# Calculated minimum direct gap, formation energy and effective hole mass for crystals of space group P2_1

Using PBE in GPAW 26.7.0, we calculated the minimum direct gap, formation energy and effective hole mass of 8 crystals of space group P2_1, which the table below summarizes.

| crystal | minimum direct gap (eV) | formation energy (eV/atom) | hole mass (mₑ) |
|---|---|---|---|
| Pd2TeSe3 | 0.8 | −0.2746 | 1.02 |
| SiGeS4 | 1.9 | −0.3849 | 1.61 |
| YTaO4 | 3.4 | −3.1811 | 1.88 |
| BaSnF4 | 4.3 | −3.0551 | 3.10 |
| LiAgGeS3 | 1.5 | −0.5753 | 1.66 |
| ZnTl2Br4 | 3.5 | −0.9870 | 2.42 |
| Co2SbAsS2 | 0.7 | −0.3847 | 0.54 |
| CoAsP | 0.4 | −0.3983 | 0.63 |

Of the crystals in the table, Pd2TeSe3 has the highest formation energy (−0.2746 eV/atom) and YTaO4 the lowest formation energy (−3.1811 eV/atom). Where the formation energy is higher, the effective hole mass is usually smaller. Pd2TeSe3 departs from this trend. Its formation energy is higher than that of Co2SbAsS2 (−0.2746 eV/atom against −0.3847 eV/atom), yet its effective hole mass is larger (1.02 mₑ against 0.54 mₑ). Averaged over the 3 crystals that contain sulfur, the formation energy is −0.4483 eV/atom, against −1.5792 eV/atom for the other crystals. Although their formation energy is almost equal, at −0.3849 eV/atom for SiGeS4 and −0.3847 eV/atom for Co2SbAsS2, the two differ clearly in effective hole mass: 1.61 mₑ against 0.54 mₑ.